Using FLEUR with revPBE, we calculated the band gaps of 10 crystals of space group R3m. The table summarises these values. The crystal structures used here had been relaxed beforehand with PBEsol. Unlike the other columns, the mean atomic mass needs no calculation of the crystal. The formula fixes it.

```
crystal   mean atomic mass (u)  band gap (eV)
BaTiO3                   46.64          2.398
YScN2                    40.47          2.281
InGaZnO4                 44.85          1.375
ZnCdTe2                 108.25          0.905
Al2SbP                   51.67          0.498
Hg2SeS                  128.05          0.000
ZrTiC                    50.37          0.000
Co2NiCu2                 60.73          0.000
TlSbPBr                 109.25          0.000
AlGaSbAs                 73.35          0.000
```

For the 3 crystals that contain antimony, the mean band gap comes to 0.166 eV. The remaining crystals average 0.994 eV. Crystals with a larger band gap mostly have a lower mean atomic mass, although this is a tendency rather than a strict rule. Not every pair follows this. Although ZnCdTe2 has a larger band gap than ZrTiC (0.905 eV against 0.000 eV), its mean atomic mass is higher (108.25 u against 50.37 u).

With revPBE, calculated band gaps usually fall short of measured ones.